### Calculated band gap and effective electron mass for sheets that contain gallium

Calculations with GLLB-SC in GPAW 26.7.0 gave the band gap and effective electron mass of the 6 sheets that contain gallium listed here. The geometries used here came from an earlier relaxation with r2SCAN+D3(BJ).

| crystal | form | band gap (eV) | electron mass (mₑ) |
|---|---|---|---|
| Ga2SeS | single layer | 3.65 | 0.51 |
| Ga4Se3S | 2 layers | 2.77 | 0.25 |
| Ga2TeSe | 2 layers | 1.71 | 0.17 |
| GaS | single layer | 3.95 | 0.55 |
| GaTe | single layer | 2.33 | 0.32 |
| GaSe | 2 layers | 2.59 | 0.16 |

The crystals with the larger effective electron mass generally also had the larger band gap. Compared with GaSe, Ga2TeSe had a larger effective electron mass, 0.17 mₑ against 0.16 mₑ, but a smaller band gap, 1.71 eV against 2.59 eV, contrary to the tendency. The 3 crystals that contain sulfur had a mean band gap of 3.46 eV, the others a mean of 2.21 eV.